**Calculated shear modulus, density and elastic constant C12 for crystals of space group R-3m**

We take 9 crystals of space group R-3m and compare their shear modulus, density and elastic constant C12, calculated with SevenNet-0 using SevenNet.

```
crystal    shear modulus (GPa)  density (g/cm³)  C12 (GPa)
Al3GaH12                 20.45              1.4      12.48
KBiTe2                   11.00              5.5      15.63
Pb2SeS                   21.04              7.6      27.18
Cs2Ga2SO3                21.78              4.4      51.92
In2Pd3Ge                 15.28              9.7     102.97
Au4Ru                    23.75             17.3     134.35
ScTaC2                  122.07              8.6     154.27
Hf6AlC7                 136.67             11.5     157.45
Ti4CrN5                  83.31              5.4     210.86
```

On the whole, the crystals with a higher elastic constant C12 are also the ones with a higher shear modulus. Compare In2Pd3Ge and Pb2SeS. The elastic constant C12 of In2Pd3Ge is higher (102.97 GPa against 27.18 GPa), but its shear modulus is lower (15.28 GPa against 21.04 GPa). The highest shear modulus belongs to Hf6AlC7, at 136.67 GPa, and the lowest shear modulus to KBiTe2, at 11.00 GPa.